Calculated formation energy, density and mean nearest-neighbour distance of crystals that contain silver

The formation energy, density and mean nearest-neighbour distance given here for 9 crystals that contain silver are calculated values, obtained with vdW-DF-cx in SIESTA. The mean atomic mass follows from the composition and is therefore not a calculated result.

| crystal | formation energy (eV/atom) | density (g/cm³) | mean atomic mass (u) | mean nearest-neighbour distance (Å) |
|---|---|---|---|---|
| K3Cr2AgO8 (P-3m1) | -1.98 | 3.4 | 32.7 | 1.93 |
| TlAg2Se2 (I4/mmm) | -0.14 | 8.0 | 115.6 | 2.87 |
| AgSiF6 (P-1) | -2.36 | 4.4 | 31.2 | 1.78 |
| Co2Ag (CdI2 type) | 0.31 | 9.7 | 75.2 | 2.46 |
| InAg9AuSn (Pm) | -0.03 | 10.8 | 116.8 | 2.90 |
| Li2InAg (F-43m) | -0.28 | 5.5 | 59.1 | 2.84 |
| Ni5AgSn2 (Amm2) | -0.02 | 9.8 | 79.8 | 2.57 |
| AlAgO2 (P4/mmm) | -1.47 | 5.7 | 41.7 | 2.02 |
| LaAgO3 (cubic perovskite) | -1.73 | 7.3 | 59.0 | 2.20 |

A larger mean nearest-neighbour distance is in general accompanied by a higher mean atomic mass. One departure is seen for Li2InAg, whose mean nearest-neighbour distance of 2.84 Å is larger than the 2.46 Å of Co2Ag, while its mean atomic mass of 59.1 u is lower than the 75.2 u of Co2Ag.

Although the mean nearest-neighbour distance is almost equal for TlAg2Se2 (2.87 Å) and Li2InAg (2.84 Å), the mean atomic mass differs markedly, being 115.6 u and 59.1 u respectively. Among the crystals listed, InAg9AuSn has the largest mean nearest-neighbour distance, at 2.90 Å, and AgSiF6 the smallest, at 1.78 Å.